# Mean nearest-neighbour distance and maximum zone-centre phonon frequency without LO shift of crystals of the CsCl type

For 15 crystals of the CsCl type, the mean nearest-neighbour distance and maximum zone-centre phonon frequency without LO shift given below were obtained from MACE-MPA-0 calculations carried out in MACE.

```
crystal,mean nearest-neighbour distance (Å),"max. phonon at Γ, no LO shift (cm⁻¹)"
AuW,2.7978,95.11
InGe,3.1022,96.56
ReW,2.7143,97.25
ScPt,2.8540,147.49
VCo,2.4987,172.91
CoRu,2.5355,177.82
FeNi,2.4804,199.07
DyMg,3.2868,204.39
YMg,3.2969,208.74
NbW,2.8085,211.59
RuSi,2.5400,243.60
MgMo,2.8256,285.83
MgNb,2.8961,295.09
MgTi,2.9232,295.28
LiAu,2.7138,307.22
```

With 3.2969 Å, YMg has the largest mean nearest-neighbour distance of all entries, whereas the mean nearest-neighbour distance of FeNi, 2.4804 Å, is the smallest. Maximum zone-centre phonon frequency without LO shift and mean nearest-neighbour distance do not appear to be related in any clear way here.